# Point defects in crystals that contain selenium: change in volume per atom and distance to the site's neighbours

The numbers below are calculated, not measured: change in volume per atom and distance to the site's neighbours for 12 point defects in crystals that contain selenium, obtained with r2SCAN in the unnamed code.

<table>
<tr><th>crystal</th><th>crystal structure</th><th>defect</th><th>change in volume (%)</th><th>mean distance to neighbours (Å)</th></tr>
<tr><td>Cs2SeBr6</td><td>Fm-3m</td><td>Ba-doped, cell of 36 atoms</td><td>−3.6</td><td>3.655</td></tr>
<tr><td>ZnCdHg4Se6</td><td>Cm</td><td>16.7% P</td><td>−2.9</td><td>2.435</td></tr>
<tr><td>ZnAlInSe4</td><td>I-4</td><td>N-doped, cell of 35 atoms</td><td>−2.3</td><td>2.018</td></tr>
<tr><td>Zn2CdSe3</td><td>P3m1</td><td>Cu-doped, cell of 36 atoms</td><td>−2.0</td><td>2.392</td></tr>
<tr><td>Ni3Se4</td><td>C2/m</td><td>12.5% S</td><td>−1.9</td><td>2.382</td></tr>
<tr><td>Cd3Hg3Te4Se2</td><td>Cm</td><td>Ag-doped, cell of 24 atoms</td><td>−1.2</td><td>2.741</td></tr>
<tr><td>InCuSe2</td><td>I-42d</td><td>25% Ni</td><td>−0.2</td><td>2.389</td></tr>
<tr><td>CdSe</td><td>rock salt</td><td>In-doped, cell of 54 atoms</td><td>0.2</td><td>2.798</td></tr>
<tr><td>SnSe</td><td>rock salt</td><td>6.25% Bi</td><td>0.4</td><td>3.011</td></tr>
<tr><td>Ba4Se3S5</td><td>P1</td><td>As-doped, cell of 36 atoms</td><td>0.6</td><td>2.368</td></tr>
<tr><td>Sn2SeS3</td><td>R-3m</td><td>25% Sb</td><td>0.6</td><td>2.645</td></tr>
<tr><td>TiSe</td><td>NiAs type</td><td>Zr-doped, cell of 36 atoms</td><td>1.1</td><td>2.671</td></tr>
</table>

The distance to the site's neighbours ranges from 2.018 Å for N-doped ZnAlInSe4 up to 3.655 Å for Ba-doped Cs2SeBr6. For these crystals, knowing the change in volume per atom doesn't tell you much about the distance to the site's neighbours. If you take the 3 entries that contain zinc, their distance to the site's neighbours averages 2.282 Å. For the others the average is 2.740 Å.